Here I report calculated lattice parameter a, density and longitudinal speed of sound for 9 crystals of space group P312 that contain oxygen. All values come from MACE-MPA-0 calculations carried out in MACE.

```json
[
  {"crystal": "CaNbAsO6", "a (Å)": 5.1443, "density (g/cm³)": 4.314, "longitudinal speed of sound (km/s)": 6.182},
  {"crystal": "CaMoSnO6", "a (Å)": 5.3656, "density (g/cm³)": 4.650, "longitudinal speed of sound (km/s)": 5.718},
  {"crystal": "SrNbAsO6", "a (Å)": 5.1889, "density (g/cm³)": 4.607, "longitudinal speed of sound (km/s)": 5.641},
  {"crystal": "Zr6CO", "a (Å)": 5.7036, "density (g/cm³)": 6.397, "longitudinal speed of sound (km/s)": 5.457},
  {"crystal": "BaNbAsO6", "a (Å)": 5.2300, "density (g/cm³)": 4.816, "longitudinal speed of sound (km/s)": 5.398},
  {"crystal": "BaNbSbO6", "a (Å)": 5.4153, "density (g/cm³)": 5.006, "longitudinal speed of sound (km/s)": 5.023},
  {"crystal": "SrBiSbO6", "a (Å)": 5.4755, "density (g/cm³)": 5.967, "longitudinal speed of sound (km/s)": 4.645},
  {"crystal": "BaBiAsO6", "a (Å)": 5.3293, "density (g/cm³)": 5.884, "longitudinal speed of sound (km/s)": 4.610},
  {"crystal": "Hf6CO", "a (Å)": 5.6047, "density (g/cm³)": 12.878, "longitudinal speed of sound (km/s)": 4.199}
]
```

I find the highest density for Hf6CO and the lowest for CaNbAsO6, at 12.878 g/cm³ and 4.314 g/cm³ respectively. As a rule, though not without exceptions, the crystals with a higher density are also those whose lattice parameter a is larger.

An exception is found for BaNbAsO6 and CaMoSnO6: the density of BaNbAsO6 is higher (4.816 g/cm³ against 4.650 g/cm³), yet its lattice parameter a is smaller (5.2300 Å against 5.3656 Å). Averaged over the 4 crystals that contain niobium, the density is 4.686 g/cm³. The remaining crystals average 7.155 g/cm³.